### Shear modulus and elastic constant C44 of crystals of space group F-43m

The table below gives shear modulus and elastic constant C44 for 11 crystals of space group F-43m. All values were obtained from MACE-MPA-0 calculations carried out in MACE.

```
crystal     shear modulus (GPa)  C44 (GPa)
YTaZnRe                      42       47.6
ZnCoRuGe                     66       71.3
CaZnRh4O8                    29       40.4
BaSrZrTiO6                   76       65.7
MnAlFeCo                    101      150.4
RbLiTi4O8                    26       33.9
Nb2AlCo                      12        6.3
Si8Ge7C                      36       47.4
Mg4HfSiO8                    69       78.4
AlNiCuRh                     30       96.6
CaGa5                         7        5.1
```

The highest shear modulus in the table belongs to MnAlFeCo (101 GPa), and the lowest to CaGa5 (7 GPa). The shear modulus and the elastic constant C44 broadly rise together: a higher shear modulus usually goes with a higher elastic constant C44. Compared with AlNiCuRh, BaSrZrTiO6 has a higher shear modulus (76 GPa versus 30 GPa) but an elastic constant C44 that is lower (65.7 GPa versus 96.6 GPa), contrary to the general tendency.